Calculated net spin moment per atom and volume per atom of crystals of space group Cmcm

The table below lists the net spin moment per atom and volume per atom of 6 crystals of space group Cmcm, which I calculated with r2SCAN in the unnamed plane-wave code. The mean atomic mass is taken from the formula, so it is not a calculated result like the rest of the table.

| crystal | net moment per atom (μB) | volume per atom (Å³) | mean atomic mass (u) |
|---|---|---|---|
| GdYCuO4 | 1.0 | 12.5 | 53 |
| MnSO4 | 0.8 | 12.1 | 25 |
| LiVMnO4 | 0.7 | 11.2 | 25 |
| FePbO2 | 0.7 | 16.5 | 74 |
| VCo2SiGe | 0.6 | 13.2 | 54 |
| LiVFeO4 | 0.6 | 10.8 | 25 |

If we sort the table by volume per atom, LiVFeO4 comes at one end with 10.8 Å³ and FePbO2 at the other with 16.5 Å³. If I compare two crystals from the table, the one with the higher mean atomic mass more often than not has the larger volume per atom.

Keep in mind that some of these crystals exist only on paper, and calculations like these do not show which of them can be made.